**Properties of crystals of space group P3m1: maximum zone-centre phonon frequency without LO shift, band gap, minimum optical phonon frequency and volume per atom**

Listed here are 10 crystals of space group P3m1 with their maximum zone-centre phonon frequency without LO shift, band gap, minimum optical phonon frequency and volume per atom. The values were calculated with LDA, using the unnamed plane-wave code.

```json
[
  {"crystal": "GaInSb2", "max. phonon at Γ, no LO shift (cm⁻¹)": 212.48, "band gap (eV)": 0.0, "min. optical phonon at Γ (cm⁻¹)": 27, "volume per atom (Å³)": 30.613},
  {"crystal": "SiGe2Sn", "max. phonon at Γ, no LO shift (cm⁻¹)": 355.45, "band gap (eV)": 0.0, "min. optical phonon at Γ (cm⁻¹)": 48, "volume per atom (Å³)": 24.142},
  {"crystal": "GaCuO2", "max. phonon at Γ, no LO shift (cm⁻¹)": 600.04, "band gap (eV)": 0.0, "min. optical phonon at Γ (cm⁻¹)": 44, "volume per atom (Å³)": 11.381},
  {"crystal": "VWN2", "max. phonon at Γ, no LO shift (cm⁻¹)": 766.99, "band gap (eV)": 0.0, "min. optical phonon at Γ (cm⁻¹)": 125, "volume per atom (Å³)": 10.843},
  {"crystal": "Hg8Te2Se3S3", "max. phonon at Γ, no LO shift (cm⁻¹)": 267.33, "band gap (eV)": 0.0, "min. optical phonon at Γ (cm⁻¹)": 11, "volume per atom (Å³)": 27.867},
  {"crystal": "In3BN4", "max. phonon at Γ, no LO shift (cm⁻¹)": 1177.48, "band gap (eV)": 0.3, "min. optical phonon at Γ (cm⁻¹)": -279, "volume per atom (Å³)": 12.776},
  {"crystal": "MgCdS2", "max. phonon at Γ, no LO shift (cm⁻¹)": 339.82, "band gap (eV)": 1.9, "min. optical phonon at Γ (cm⁻¹)": 61, "volume per atom (Å³)": 22.866},
  {"crystal": "GaAlN2", "max. phonon at Γ, no LO shift (cm⁻¹)": 715.81, "band gap (eV)": 3.1, "min. optical phonon at Γ (cm⁻¹)": 185, "volume per atom (Å³)": 10.643},
  {"crystal": "ScAlN2", "max. phonon at Γ, no LO shift (cm⁻¹)": 671.96, "band gap (eV)": 3.2, "min. optical phonon at Γ (cm⁻¹)": 215, "volume per atom (Å³)": 11.906},
  {"crystal": "AlBN2", "max. phonon at Γ, no LO shift (cm⁻¹)": 1034.62, "band gap (eV)": 4.0, "min. optical phonon at Γ (cm⁻¹)": 307, "volume per atom (Å³)": 8.014}
]
```

A mean band gap of 3.4 eV is found for the 3 crystals that contain aluminium, and one of 0.3 eV for the remainder. On the whole, the minimum optical phonon frequency is higher where the band gap is larger. Compared with SiGe2Sn, In3BN4 has the larger band gap (0.3 eV against 0.0 eV) and yet the lower minimum optical phonon frequency (-279 cm⁻¹ against 48 cm⁻¹). In the table of phonon frequencies, a negative value denotes an imaginary frequency, which indicates that the structure is not stable in this form.